The table lists the mean nearest-neighbour distance, electron affinity, band gap and surface energy of 6 films with (010) faces, calculated with PBE in Quantum ESPRESSO 7.5.

```
crystal,crystal structure,film,mean nearest-neighbour distance (Å),electron affinity (eV),band gap (eV),surface energy (J/m²)
HfGeO4(010),Cmmm,6.7 Å,1.924,5.4,2.044,0.8
TiO2(010),Pnma,3.8 Å,1.820,4.2,3.590,0.3
Sn3Te2(010),P2_1/m,6.0 Å,2.937,4.1,0.203,0.2
GaAlN2(010),Cm,6.3 Å,1.854,3.6,2.207,1.9
Cd5Te3Se2(010),Cm,4.6 Å,2.671,3.6,1.900,0.2
Ga3In2P5(010),Cm,4.0 Å,2.356,3.6,1.884,0.5
```

The band gap is largest for TiO2(010) (3.590 eV) and smallest for Sn3Te2(010) (0.203 eV). There is a tendency for the mean nearest-neighbour distance to be smaller in crystals whose band gap is larger. This does not hold for Cd5Te3Se2(010) and Ga3In2P5(010): Cd5Te3Se2(010) has the larger band gap of the two, 1.900 eV compared with 1.884 eV, while its mean nearest-neighbour distance of 2.671 Å is larger than the 2.356 Å of Ga3In2P5(010).